Density and volume per atom of crystals that contain cerium

The table below covers 8 crystals that contain cerium and gives the density and volume per atom of each. r2SCAN calculations in VASP 6.6.1 supply every value.

| crystal | structure | density (g/cm³) | volume per atom (Å³) |
|---|---|---|---|
| CeZnCuO4 | I4mm | 6.58 | 12.0 |
| Ce3HfO8 | P4/mmm | 7.95 | 12.7 |
| CeVO4 | I4_1/amd | 4.89 | 14.4 |
| SrCeO3 | P3m1 | 5.96 | 15.4 |
| Ba2CeSnO6 | P4/mmm | 6.60 | 15.8 |
| CeIr5 | P6/mmm | 17.51 | 17.4 |
| CeNiSn | P6_3/mmc | 7.99 | 22.0 |
| LaCeCd3Pb3 | P-4m2 | 9.46 | 27.2 |

Crystals with a larger volume per atom mostly have a higher density as well. Compare CeVO4 with CeZnCuO4: CeVO4 has a larger volume per atom (14.4 Å³ against 12.0 Å³), and still its density is lower (4.89 g/cm³ against 6.58 g/cm³). Density in g/cm³ is 1.6605 times the mean atomic mass in u, divided by the volume per atom in Å³. At 27.2 Å³, the volume per atom of LaCeCd3Pb3 is the largest in the table. CeZnCuO4 sits at the other end with 12.0 Å³. The mean volume per atom is 14.1 Å³ among the 5 crystals that contain oxygen and 22.2 Å³ among the others.